Calculated maximum atomic spin moment and maximum gap near the Fermi level for point defects in crystals that contain oxygen

The table lists maximum atomic spin moment and maximum gap near the Fermi level for 6 point defects in crystals that contain oxygen, calculated with HSE06@PBE in GPAW. Structures were relaxed beforehand with PBEsol.

```
crystal    crystal structure                                                              defect  max. spin moment of an atom (μB)  max. gap near the Fermi level (eV)
Y2Si2O7               P2_1/c                                                            12.5% Zr                               0.6                                5.44
SiO2                  P3_121                                                             5.56% N                               0.3                                3.66
La2O3                   C2/m  N-doped, −1% biaxial strain in the (11-20) plane, cell of 30 atoms                               0.3                                2.28
ZrO2                P4_2/mnm                                           N-doped, cell of 24 atoms                               0.3                                2.61
SiGe3N4O2                 P1                           N vacancy (site 1 of 4), cell of 29 atoms                               0.2                                1.94
GeO2                  P3_221                                                            11.1% Bi                               0.1                                2.20
```

Of all entries, Y2Si2O7 with 12.5% Zr reaches the largest maximum atomic spin moment (0.6 μB), while GeO2 with 11.1% Bi has the smallest (0.1 μB). Crystals with a larger maximum gap near the Fermi level mostly have a larger maximum atomic spin moment as well. Compare GeO2 with 11.1% Bi with the N vacancy in SiGe3N4O2: maximum gap near the Fermi level 2.20 eV and 1.94 eV, maximum atomic spin moment 0.1 μB and 0.2 μB. Here the larger maximum gap near the Fermi level comes with the smaller maximum atomic spin moment.